Computed band gaps for crystals of space group I-4

The band gaps below are computed values. We got them with r2SCAN in GPAW, for 10 crystals of space group I-4. The mean atomic mass is just the formula, worked out. No calculation needed.

\begin{tabular}{lrr}
\hline
crystal & mean atomic mass (u) & band gap (eV) \\
\hline
InAu2BSe4 & 104 & 0.00 \\
In4As2PN & 82 & 0.00 \\
Tl2HgTe4 & 160 & 0.20 \\
AlGaCuAgTe4 & 97 & 0.45 \\
NaAuRe2O8 & 60 & 1.55 \\
Mg4HgTe5 & 94 & 2.24 \\
HfSiGeSnO8 & 44 & 3.46 \\
Ca2WTeO8 & 43 & 3.69 \\
Sr2WTeO8 & 51 & 3.79 \\
Ba2WTeO8 & 60 & 3.89 \\
\hline
\end{tabular}

Follow one element down its group: Ca2WTeO8 3.69 eV, Sr2WTeO8 3.79 eV, Ba2WTeO8 3.89 eV. The band gap increases at every step. The band gap and the mean atomic mass mostly pull in opposite directions. The crystals with the larger band gap tend to have the lower mean atomic mass. But look at Ba2WTeO8 and HfSiGeSnO8. Ba2WTeO8 has the larger band gap, 3.89 eV against 3.46 eV. Yet its mean atomic mass is higher: 60 u against 44 u. Mean band gap: 3.28 eV for the 5 crystals that contain oxygen, 0.58 eV for the others.